## Band gap and mean nearest-neighbour distance of films with (001) faces from calculation

The following table gives the band gap and mean nearest-neighbour distance for 17 films with (001) faces. These values come from r2SCAN calculations carried out in VASP 6.6.1.

```
crystal         crystal structure                     film  band gap (eV)  mean nearest-neighbour distance (Å)
CsO2(001)                  I4/mmm                   17.9 Å            0.0                                1.873
MgSiO3(001)                  C2/c                    4.9 Å            4.1                                1.690
Na4ZnCdS4(001)               I222                   21.8 Å            2.7                                2.549
Zr2N(001)                  rutile                    8.2 Å            0.0                                2.171
HfN(001)                rock salt                   11.2 Å            0.0                                2.212
In(001)                    I4/mmm                   20.2 Å            0.0                                3.298
NiSi(001)                    Pnma                    5.5 Å            0.0                                2.224
CuAg(001)                  P2_1/m                    6.0 Å            0.0                                2.527
Sn(001)                  I4_1/amd                    8.7 Å            0.0                                2.981
Ti2VN3(001)                I4/mmm                   18.8 Å            0.0                                2.046
BaO(001)                rock salt                    8.2 Å            2.4                                2.690
HfPdSi(001)                  Pnma                    7.5 Å            0.0                                2.555
ZrTi2N3(001)                 Immm                    4.6 Å            0.0                                2.124
Ta2NbC3(001)                 Cmcm                    4.4 Å            0.0                                2.143
CrMoSi2(001)                 P2_1                    4.7 Å            0.0                                2.334
MnAl12(001)                  Im-3                    3.7 Å            0.0                                2.649
ReW3Mo2(001)                    –  13 Å, Re at the surface            0.0                                2.666
```

The mean nearest-neighbour distance and the band gap show no clear relation in this set.